# Table: band gap, ionisation energy and electron affinity of single layers

We ran LDA calculations in VASP for 7 single layers. The table gives the resulting band gap, ionisation energy and electron affinity for each of them. The crystal structures had been relaxed with PBEsol before these calculations.

| crystal | band gap (eV) | ionisation energy (eV) | electron affinity (eV) |
|---|---|---|---|
| GaIn2Se3 | 1.658 | 5.9 | 4.2 |
| BiAsTe2Se | 0.419 | 5.2 | 4.8 |
| SnPHO3 | 3.971 | 6.3 | 2.3 |
| CdBiSbTe4 | 0.556 | 5.2 | 4.6 |
| GaTe | 1.384 | 5.2 | 3.8 |
| NaSbBr4 | 1.921 | 6.9 | 5.0 |
| LiSbBr4 | 1.941 | 6.8 | 4.8 |

The largest band gap in the table belongs to SnPHO3, with 3.971 eV, and the smallest to BiAsTe2Se, with 0.419 eV. In most cases, the crystal with the higher ionisation energy also has the larger band gap. This does not hold for NaSbBr4 and SnPHO3. The ionisation energy of NaSbBr4 is higher (6.9 eV against 6.3 eV), but its band gap of 1.921 eV is smaller than the 3.971 eV of SnPHO3.